# Densities of states near the Fermi level of crystals that contain lead from calculation

For 10 crystals that contain lead, we calculated the densities of states near the Fermi level with PBE, using CP2K. The results are given below. Structural relaxation had been carried out with PBEsol before the present calculations. Mean atomic masses are obtained from the formula and are not results of the calculations.

| crystal | structure | DOS within 0.2 eV of the Fermi level (states/eV per atom) | mean atomic mass (u) |
|---|---|---|---|
| Au2PbSbP | Amm2 | 0.348 | 150.8 |
| BaSn2PbSe6 | P4/mmm | 0.417 | 105.6 |
| Ir2Pb2O5 | P4/mmm | 0.603 | 97.6 |
| RuPbTeO3 | Amm2 | 0.481 | 80.6 |
| Si2Ge3Pb | Imm2 | 0.067 | 80.2 |
| MoPbSO2 | P4/mmm | 0.538 | 73.4 |
| RuPbSeO3 | Amm2 | 0.552 | 72.5 |
| RuPbO3 | Cmcm | 0.554 | 71.3 |
| ZrRuPb2O6 | P4/mmm | 0.310 | 70.3 |
| RuPbSO3 | Amm2 | 0.587 | 64.7 |

The highest density of states near the Fermi level in the set belongs to Ir2Pb2O5, at 0.603 states/eV per atom, while Si2Ge3Pb has the lowest density of states near the Fermi level, at 0.067 states/eV per atom. No systematic trend connects the mean atomic mass with the density of states near the Fermi level in the table. Although their mean atomic mass is almost equal, at 80.6 u for RuPbTeO3 and 80.2 u for Si2Ge3Pb, the two differ clearly in density of states near the Fermi level: 0.481 states/eV per atom against 0.067 states/eV per atom.